Table of Debye temperature, density and estimated Vickers hardness for crystals of two elements

Below are the Debye temperature, density and estimated Vickers hardness of 8 crystals of two elements. These were computed, not measured. We used PET-OMat-S as run in UPET. The mean atomic mass was not a result of the calculations. It followed from the formula.

| crystal | structure | mean atomic mass (u) | elastic Debye temperature (K) | density (g/cm³) | estimated Vickers hardness (GPa) |
|---|---|---|---|---|---|
| Si7C | P-43m | 26 | 653.1 | 2.5 | 10 |
| SiSn | P-6m2 | 73 | 306.2 | 4.4 | 5 |
| SiGe | P-6m2 | 50 | 433.0 | 3.8 | 8 |
| Si3Ge7 | Imm2 | 59 | 387.9 | 4.3 | 7 |
| Si7Ge | Pm | 34 | 563.9 | 2.7 | 9 |
| SiSn | C2/m | 73 | 304.8 | 4.4 | 5 |
| SiSn | P2_1 | 73 | 256.2 | 5.0 | 4 |
| Si9Ge | R3m | 33 | 569.7 | 2.6 | 9 |

A higher density generally went with a lower Debye temperature. This was a tendency, not a strict rule.